### Crystals that contain hafnium: calculated mean nearest-neighbour distance and Young's modulus

Calculations with MACE-MPA-0 in MACE give the mean nearest-neighbour distance and Young's modulus listed below for 13 crystals that contain hafnium.

| crystal | structure | mean nearest-neighbour distance (Å) | Young's modulus (GPa) |
|---|---|---|---|
| Hf3Ti3Al2Ni | Amm2 | 2.671 | 143.18 |
| ZrHf3Te2S2O4 | P1 | 2.295 | 92.09 |
| LiHf2BiO6 | Fm-3m | 2.220 | 182.27 |
| Hf2Co3Si3Ge | Amm2 | 2.443 | 150.08 |
| ZrHf3Si2C2 | Pm | 2.306 | 194.43 |
| HfTa3O8 | I4/mmm | 2.170 | 206.56 |
| HfNb4C5 | R-3m | 2.260 | 458.65 |
| CsLaHf2O6 | P4/mmm | 2.243 | 228.55 |
| HfTa2V2C5 | Imm2 | 2.166 | 474.68 |
| HfTiN2 | P4/mmm | 2.200 | 351.70 |
| HfTi2Nb2N5 | R3m | 2.180 | 322.32 |
| HfTa2NbN4 | P-6m2 | 2.215 | 430.36 |
| HfTi4RuC2N4 | C2 | 2.079 | 353.73 |

The table shows a tendency for the mean nearest-neighbour distance to be smaller in crystals whose Young's modulus is higher. One exception concerns HfNb4C5 and HfTa3O8. The Young's modulus is higher for HfNb4C5 (458.65 GPa) than for HfTa3O8 (206.56 GPa), while the mean nearest-neighbour distance of HfNb4C5, at 2.260 Å, is larger than that of HfTa3O8, at 2.170 Å. Among these crystals, the mean nearest-neighbour distance of Hf3Ti3Al2Ni is the largest, at 2.671 Å. That of HfTi4RuC2N4 is the smallest, at 2.079 Å.